### Crystals that contain oxygen compared by band gap, mean nearest-neighbour distance and formation energy

For 16 crystals that contain oxygen, the following table gives the band gap, mean nearest-neighbour distance and formation energy as calculated with LDA in GPAW. The mean atomic mass is fixed by the formula, so it is not a calculated result like the rest.

| crystal | mean atomic mass (u) | band gap (eV) | mean nearest-neighbour distance (Å) | formation energy (eV/atom) |
|---|---|---|---|---|
| LuPO4 (I4_1/amd) | 45 | 6.133 | 1.66 | −3.32 |
| Zr2SiGeO8 (I-4) | 34 | 4.152 | 1.78 | −3.22 |
| Sr2TaAlO6 (Fm-3m) | 48 | 3.659 | 2.06 | −3.48 |
| KLaO2 (R-3m) | 53 | 3.598 | 2.52 | −2.92 |
| La3Y3Nb2O14 (C2) | 50 | 2.906 | 2.08 | −3.69 |
| Ba2HfTiO6 (Amm2) | 60 | 2.690 | 2.11 | −3.59 |
| HfSnO4 (Cmmm) | 60 | 2.469 | 2.05 | −2.93 |
| ZrHfPb2O6 (P4/mmm) | 78 | 2.333 | 2.21 | −2.77 |
| HfTiO4 (P2_1/c) | 48 | 2.178 | 1.96 | −3.59 |
| MgHfO3 (P4mm) | 50 | 1.986 | 2.00 | −3.14 |
| ReWMoO9 (P3m1) | 51 | 0.000 | 1.85 | −2.29 |
| LiO (zinc blende) | 11 | 0.000 | 1.88 | −0.85 |
| NbO2 (I4_1/amd) | 42 | 0.000 | 1.98 | −2.95 |
| TiNbPb2O6 (P4/mmm) | 65 | 0.000 | 2.11 | −2.50 |
| AgWO3 (cubic perovskite) | 68 | 0.000 | 2.08 | −1.73 |
| LiO (rock salt) | 11 | 0.000 | 1.99 | −1.11 |

The formation energy ranges from −3.69 eV/atom for La3Y3Nb2O14 up to −0.85 eV/atom for LiO (zinc blende). A higher formation energy mostly goes with a smaller band gap in this table, although the trend is not strict. KLaO2 goes against this: its formation energy is higher than that of HfTiO4 (−2.92 eV/atom against −3.59 eV/atom), yet its band gap is larger (3.598 eV against 2.178 eV).